The values in the following table are the lattice parameter b and volume per atom of 7 crystals of space group Immm that contain ruthenium. I obtained them from PBE calculations carried out in CP2K.

| crystal | b (Å) | volume per atom (Å³) |
|---|---|---|
| NiRu2Si6 | 6.02 | 14.4 |
| Al8Ni2Cu4IrRu | 8.42 | 13.1 |
| CoRu2Si6 | 6.23 | 14.2 |
| TaNbCoRu5 | 5.47 | 14.5 |
| Ni2RuSi6 | 5.57 | 14.0 |
| TiRu3O8 | 6.59 | 10.8 |
| Co2RuSi6 | 5.62 | 13.6 |

No crystal here exceeds the lattice parameter b of Al8Ni2Cu4IrRu, which is 8.42 Å, and none falls below that of TaNbCoRu5, which is 5.47 Å. A larger lattice parameter b mostly goes with a smaller volume per atom in this table.

The tendency does not hold for NiRu2Si6 and Ni2RuSi6: with 6.02 Å the lattice parameter b of NiRu2Si6 is larger than the 5.57 Å of Ni2RuSi6, while the volume per atom of NiRu2Si6, 14.4 Å³, is larger than that of Ni2RuSi6, 14.0 Å³. Averaged over the 4 crystals that contain silicon, the lattice parameter b comes to 5.86 Å, against 6.83 Å for the rest.